Fermi velocity, net spin moment per atom and density of states near the Fermi level in crystals that contain aluminium

With rSCAN in VASP, we calculate the Fermi velocity, net spin moment per atom and density of states near the Fermi level of 9 crystals that contain aluminium and list them below. Before these calculations, we relax the crystal structures with PBE.

```
crystal	structure	mean Fermi velocity (×10⁵ m/s)	net moment per atom (μB)	DOS within 0.2 eV of the Fermi level (states/eV per atom)
MnAlAu2	Heusler	9.2	1.0	0.4
MnAlGa2	Heusler	8.5	1.0	0.4
MnAlPt2	Heusler	8.0	1.1	0.4
TiAlCoNi	P4mm	4.2	0.3	0.4
TiAlCoAg	P4mm	3.5	0.3	0.7
Zr2TiAl	Heusler	3.1	0.6	0.7
Tb3Al	Cu3Au type	2.2	4.9	0.8
Zr2MnAl	Heusler	2.2	1.0	0.8
AlCo2Ni	I4/mmm	2.7	0.9	0.9
```

Knowing the Fermi velocity of a crystal in this table tells us little about its net spin moment per atom. On average, the net spin moment per atom is 0.4 μB for the 3 crystals that contain titanium and 1.7 μB for the others.